**On the distance to the site's neighbours, density of states near the Fermi level and substitution energy of point defects in crystals that contain aluminium**

Calculations with LDA in the unnamed code yield the distance to the site's neighbours, density of states near the Fermi level and substitution energy of 8 point defects in crystals that contain aluminium, which the table collects.

| crystal | crystal structure | defect | mean distance to neighbours (Å) | DOS within 0.4 eV of the Fermi level (states/eV per atom) | substitution energy (eV) |
|---|---|---|---|---|---|
| Al4CuPt | R-3m | Ge-doped, cell of 24 atoms | 2.49 | 0.330 | 0.55 |
| AlCu | C2/m | Co-doped, cell of 30 atoms | 2.51 | 0.216 | -0.83 |
| HfAl3 | I4/mmm | Mo-doped, cell of 40 atoms | 2.80 | 0.309 | 1.12 |
| Al2Ga4PN5 | P3m1 | Sn-doped, cell of 48 atoms | 2.10 | 0.092 | 4.55 |
| Al4RhRu3 | Im-3m | Cu-doped, cell of 32 atoms | 2.58 | 0.622 | 1.30 |
| Al5Ag | P2/m | B-doped, cell of 36 atoms | 2.78 | 0.348 | 1.84 |
| TiAlCu2 | Heusler | Hf-doped, cell of 32 atoms | 2.62 | 0.439 | 0.01 |
| Ti5Al2C3 | R-3m | Nb-doped, cell of 40 atoms | 2.19 | 0.355 | 0.24 |

The highest substitution energy in the table belongs to Sn-doped Al2Ga4PN5, the lowest substitution energy to Co-doped AlCu. In this table, the substitution energy and the density of states near the Fermi level are not related in any clear way. A mean substitution energy of -0.09 eV is found for the 3 crystals that contain copper, compared with 1.81 eV for the rest.

Each defect is neutral, and its energy is stated for exchange of atoms with the pure elements.